Each row is one of 10 crystals that contain lead, and the columns give the band gap and density. The numbers are calculated, using PBE as implemented in Quantum ESPRESSO.

| crystal | structure | band gap (eV) | density (g/cm³) |
|---|---|---|---|
| ZrHfPb2O6 | R3m | 3.102 | 8.70 |
| PbI2 | rutile | 2.069 | 5.32 |
| SrTi2PbO6 | I-42m | 1.947 | 6.54 |
| Sc2HfPbO6 | P4/mmm | 0.914 | 7.39 |
| Cu2PbO2 | I4_1/amd | 0.700 | 7.85 |
| VPbSe3 | P6_3/mmc | 0.000 | 7.02 |
| BaAu2PbO4 | C2/m | 0.000 | 8.22 |
| K2PbP3 | R-3m | 0.000 | 4.27 |
| GeSnPb2 | P3m1 | 0.000 | 6.87 |
| SrCa3Pb12 | Im-3m | 0.000 | 9.02 |

In this table there is no clear connection between the band gap and the density. If you scan the density column, the top value belongs to SrCa3Pb12 with 9.02 g/cm³ and the bottom value to K2PbP3 with 4.27 g/cm³.